### Distance to the site's neighbours and maximum gap near the Fermi level of arsenic-doped crystals

This table reports calculated distance to the site's neighbours and maximum gap near the Fermi level for 20 arsenic-doped crystals. The calculations were made with r2SCAN in VASP.

\begin{tabular}{lrrrr}
\hline
crystal & crystal structure & defect & mean distance to neighbours (Å) & max. gap near the Fermi level (eV) \\
\hline
HgTe & zinc blende & As-doped, cell of 32 atoms & 2.8302 & 0.34 \\
ZrSe2 & P2\_1/c & As-doped, cell of 24 atoms & 2.7791 & 0.43 \\
CdTe & wurtzite & As-doped, cell of 36 atoms & 2.5982 & 1.15 \\
MoS2 & – & As-doped, sheet, cell of 36 atoms & 2.5575 & 1.62 \\
PbPTe3 & – & As-doped, sheet, cell of 30 atoms & 2.5402 & 1.19 \\
SnS2 & Fd-3m & As-doped, cell of 24 atoms & 2.5065 & 0.36 \\
ZnCd3Te3Se & R3m & As-doped, cell of 32 atoms & 2.4889 & 0.95 \\
SiGe & R-3m & As-doped, cell of 32 atoms & 2.4847 & 0.32 \\
BaZrO3 & cubic perovskite & As-doped, cell of 40 atoms & 2.4840 & 1.30 \\
ZnS & P3m1 & As-doped, cell of 48 atoms & 2.3915 & 2.23 \\
ZnCu2SiTe4 & I-42m & As-doped, cell of 32 atoms & 2.3743 & 0.43 \\
GeC & zinc blende & As-doped, cell of 32 atoms & 2.3106 & 1.20 \\
Al3Ga2InN6 & Pm & As-doped, cell of 24 atoms & 2.2918 & 0.32 \\
Be4Te3Se & P-43m & As-doped, cell of 32 atoms & 2.2288 & 2.22 \\
Al2O3 & R-3c & As-doped, cell of 40 atoms & 2.0931 & 4.14 \\
Al2GaInN4 & I-4 & As-doped, cell of 32 atoms & 2.0766 & 1.17 \\
SiC & P6\_3mc & As-doped, cell of 32 atoms & 1.9417 & 2.43 \\
CdSb2O6 & P-31m & As-doped, cell of 27 atoms & 1.8542 & 2.36 \\
BPO4 & I-4 & As-doped, cell of 30 atoms & 1.6878 & 6.43 \\
TaPO5 & C2/c & As-doped, cell of 28 atoms & 1.6817 & 4.16 \\
\hline
\end{tabular}

Although the distance to the site's neighbours is almost equal for As-doped Al2O3 (2.0931 Å) and As-doped Al2GaInN4 (2.0766 Å), the maximum gap near the Fermi level is 4.14 eV for As-doped Al2O3 and 1.17 eV for As-doped Al2GaInN4. The table shows a general trend of smaller maximum gaps near the Fermi level in crystals with larger distances to the site's neighbours. The tendency does not hold for As-doped MoS2 and As-doped Al3Ga2InN6. The distance to the site's neighbours is 2.5575 Å for As-doped MoS2 and 2.2918 Å for As-doped Al3Ga2InN6, so it is larger for As-doped MoS2, whereas the maximum gap near the Fermi level of As-doped MoS2 (1.62 eV) is larger than that of As-doped Al3Ga2InN6 (0.32 eV). Of the crystals in the table, 5 contain oxygen. Their mean maximum gap near the Fermi level is 3.68 eV, compared with 1.09 eV for the remaining ones.